## Point defects in crystals that contain gallium: maximum shift of a host atom and outward shift of the neighbours

For 12 point defects in crystals that contain gallium, maximum shift of a host atom and outward shift of the neighbours were computed with PBEsol, using GPAW, and are collected below.

| crystal | crystal structure | defect | max. shift of a host atom (Å) | mean outward shift of neighbours (Å) |
|---|---|---|---|---|
| LiGa | Fd-3m | Ga-on-Li antisite, cell of 32 atoms | 0.026 | 0.00 |
| GaMo2C | P6_3/mmc | Mo-on-Ga antisite, cell of 32 atoms | 0.032 | 0.01 |
| Ti2AlGa | Cmmm | Al vacancy, +0.75% biaxial strain in the (100) plane, cell of 31 atoms | 0.049 | −0.01 |
| GaMoAs | Fmm2 | Mo-on-As antisite, +0.8% biaxial strain in the (110) plane, cell of 27 atoms | 0.060 | −0.01 |
| Li2Ga | Cmcm | Ga-on-Li antisite (8-fold site), cell of 36 atoms | 0.061 | −0.01 |
| AlGa5As6 | Cm | As-on-Ga antisite (site 2 of 5), cell of 24 atoms | 0.127 | 0.09 |
| Ga2CuAgSe4 | I-4 | Ga vacancy (site 2 of 2), cell of 31 atoms | 0.156 | −0.15 |
| Ga2Tl2Te3Se | Fmm2 | Se vacancy, cell of 31 atoms | 0.332 | −0.20 |
| GaInSe2 | – | Se vacancy (next to 3 In), sheet, cell of 35 atoms | 0.348 | −0.29 |
| Ga4TeSeS2 | – | S vacancy (site 1 of 2), sheet, cell of 31 atoms | 0.360 | −0.22 |
| Ga6SbAs5 | P31m | As vacancy (site 1 of 2), cell of 35 atoms | 0.476 | −0.25 |
| AlGaIn2As4 | R3m | Al vacancy, cell of 31 atoms | 0.682 | −0.26 |

Range of maximum shift of a host atom: from 0.026 Å for the Ga-on-Li antisite in LiGa up to 0.682 Å for the Al vacancy in AlGaIn2As4. On the whole, maximum shift of a host atom and outward shift of the neighbours move in opposite directions. Where the maximum shift of a host atom is larger, the outward shift of the neighbours is mostly smaller. Not every pair follows the tendency. The maximum shift of a host atom of the As-on-Ga antisite in AlGa5As6 is larger than that of the Al vacancy in Ti2AlGa (0.127 Å versus 0.049 Å), while its outward shift of the neighbours of 0.09 Å is larger than the −0.01 Å of the Al vacancy in Ti2AlGa.